Calculated net spin moment per atom and work function of films that contain cobalt

We report the net spin moment per atom and work function of 18 films that contain cobalt. Every value results from a calculation with LDA in SIESTA. The geometries stem from an earlier relaxation at the PBEsol level.

| crystal | crystal structure | film | net moment per atom (μB) | work function (eV) |
|---|---|---|---|---|
| MgCo2O3(001) | – | 12 Å, Mg at the surface | 0.964 | 3.2 |
| Co2NiCu2(001) | Immm | 18.6 Å | 0.709 | 4.1 |
| AlCo(11-20) | WC type | 5.4 Å | 0.298 | 4.2 |
| FeCoNi(11-20) | P3m1 | 3.7 Å | 1.735 | 4.4 |
| CoNi(11-20) | WC type | 7.3 Å | 1.185 | 4.4 |
| CoRu(11-20) | R-3m | 5.2 Å | 0.646 | 4.5 |
| MnFe2Co2(010) | Imm2 | 3.5 Å | 2.438 | 4.6 |
| FeCoB(110) | Fmmm | 3.5 Å | 1.064 | 4.6 |
| CoRh(11-20) | WC type | 5.2 Å | 1.340 | 4.6 |
| Co4Pd3(100) | – | 10 Å, Pd at the surface | 1.148 | 4.8 |
| FeCo2Ge(110) | Heusler | 6.0 Å | 1.181 | 4.9 |
| Al2CoRu(110) | P4/mmm | 6.2 Å | 0.122 | 4.9 |
| FeCo(110) | CsCl type | 7.9 Å | 2.202 | 4.9 |
| AlCo2Cu2(110) | Imm2 | 8.3 Å | 0.516 | 4.9 |
| ZnCoSO(11-20) | P3m1 | 3.4 Å | 0.680 | 5.0 |
| Co5Ni(001) | P2/m | 12.0 Å | 1.434 | 5.2 |
| CoNi2Pt3(110) | P4/mmm | 3.8 Å | 0.802 | 5.6 |
| CoPt3(111) | – | 11 Å, Co at the surface | 0.686 | 5.7 |

We find no clear trend linking the net spin moment per atom to the work function across these crystals. Of all entries, CoPt3(111) shows the largest work function, at 5.7 eV, while MgCo2O3(001) shows the smallest work function, at 3.2 eV.